This page collects calculated band gap and volume per atom for 8 crystals of space group P1. The calculations used PBE in VASP.

```json
[
  {"crystal": "Mg3ZnSi4N8", "band gap (eV)": 3.6, "volume per atom (Å³)": 10.77},
  {"crystal": "Si5Ge7N16", "band gap (eV)": 3.0, "volume per atom (Å³)": 11.84},
  {"crystal": "Al5InWO12", "band gap (eV)": 2.9, "volume per atom (Å³)": 9.95},
  {"crystal": "Al3GaIn2N6", "band gap (eV)": 1.9, "volume per atom (Å³)": 12.37},
  {"crystal": "Zr3HfSe8", "band gap (eV)": 0.4, "volume per atom (Å³)": 23.99},
  {"crystal": "Ga4In4As3P5", "band gap (eV)": 0.3, "volume per atom (Å³)": 24.63},
  {"crystal": "ZrHf2SnSe8", "band gap (eV)": 0.2, "volume per atom (Å³)": 23.89},
  {"crystal": "In5BAs4P2", "band gap (eV)": 0.0, "volume per atom (Å³)": 26.59}
]
```

Where the volume per atom is larger, the band gap is usually smaller. An example against the trend: Mg3ZnSi4N8 has a volume per atom of 10.77 Å³, Al5InWO12 one of 9.95 Å³. The band gap of Mg3ZnSi4N8 is 3.6 eV, which is larger than 2.9 eV for Al5InWO12. The largest band gap in the table belongs to Mg3ZnSi4N8, at 3.6 eV. The smallest belongs to In5BAs4P2, at 0.0 eV. Not every crystal here is known to be makeable. Calculations like these cannot settle that. Some exist only on paper.